For 11 point defects in crystals that contain arsenic, the defect formation energy and maximum shift of a host atom were calculated with PBEsol using the unnamed code, and the results are given below.

```
crystal      crystal structure                                                                                              defect  defect formation energy (eV)  max. shift of a host atom (Å)
Al2In2AsP3                  Cm  P-on-Al antisite (next to 2 As and 2 P), +0.5% biaxial strain in the (001) plane, cell of 32 atoms                         2.750                          0.099
AlInSbAs                  P3m1                                                                 Sb-on-In antisite, cell of 36 atoms                         1.428                          0.138
Ga2InAs3                    Cm                      Ga-on-In antisite, +0.8% biaxial strain in the (10-10) plane, cell of 24 atoms                        -0.288                          0.143
AlGa3In2As6                 Cm                                                   Ga-on-In antisite (site 1 of 2), cell of 36 atoms                        -0.328                          0.146
Ga3AlAs4                 P-4m2                   Ga vacancy (site 1 of 2), +1% biaxial strain in the (001) plane, cell of 31 atoms                         3.352                          0.230
Ca4In4SbAs3                R3m                                                   Sb-on-Ca antisite (site 1 of 2), cell of 24 atoms                         2.531                          0.235
Ga5Sb4As                   R3m                                                                    O interstitial, cell of 31 atoms                        -1.590                          0.556
In2AsP                     R3m                                                          As vacancy (site 2 of 2), cell of 31 atoms                         2.278                          0.599
AlGa4As5                   R3m                                                          As vacancy (site 4 of 5), cell of 39 atoms                         3.518                          0.604
AgHgAsS3                    Cc                                           S vacancy (next to 2 Ag, 1 As and 1 Hg), cell of 35 atoms                         1.657                          1.075
RbSn2AsBr2               P-6m2                                                                   Rb interstitial, cell of 25 atoms                        -0.715                          2.324
```

Among the listed crystals, the defect formation energy of the As vacancy in AlGa4As5 is highest and that of the O interstitial in Ga5Sb4As is lowest, with 3.518 eV and -1.590 eV respectively. No clear relation between the maximum shift of a host atom and the defect formation energy is seen in this table.